**Phosphorus vacancies: defect formation energy, outward shift of the neighbours and maximum shift of a host atom**

This table holds calculated values of the defect formation energy, outward shift of the neighbours and maximum shift of a host atom for 7 phosphorus vacancies. The calculations were done in UPET at the PET-OMat-S level.

| crystal | crystal structure | defect | defect formation energy (eV) | mean outward shift of neighbours (Å) | max. shift of a host atom (Å) |
|---|---|---|---|---|---|
| KNiPS4 | P4_2/mnm | P vacancy, cell of 27 atoms | 3.290 | -0.296 | 1.5 |
| In4Sb2AsP | R3m | P vacancy, cell of 31 atoms | 1.685 | -0.142 | 0.9 |
| GaP | C2/m | P vacancy, −1% biaxial strain in the (11-20) plane, cell of 35 atoms | 1.520 | -0.183 | 0.6 |
| In6AsP5 | C222 | P vacancy (site 3 of 3), cell of 23 atoms | 2.132 | -0.115 | 0.4 |
| Cs4PBr | R-3m | P vacancy, cell of 23 atoms | 1.185 | 0.231 | 0.3 |
| In2AsP | P3m1 | P vacancy (site 2 of 2), cell of 31 atoms | 2.136 | -0.101 | 0.2 |
| Al3GaP4 | P-43m | P vacancy, cell of 31 atoms | 3.658 | -0.109 | 0.2 |

Crystals with a larger outward shift of the neighbours mostly have a smaller maximum shift of a host atom, although this is a tendency rather than a strict rule. Not every pair follows this. Although the P vacancy in Cs4PBr has a larger outward shift of the neighbours than the P vacancy in Al3GaP4 (0.231 Å against -0.109 Å), its maximum shift of a host atom is larger (0.3 Å against 0.2 Å). We treat the defects as neutral, and we take the pure elements as the reservoir for atoms that are added or removed.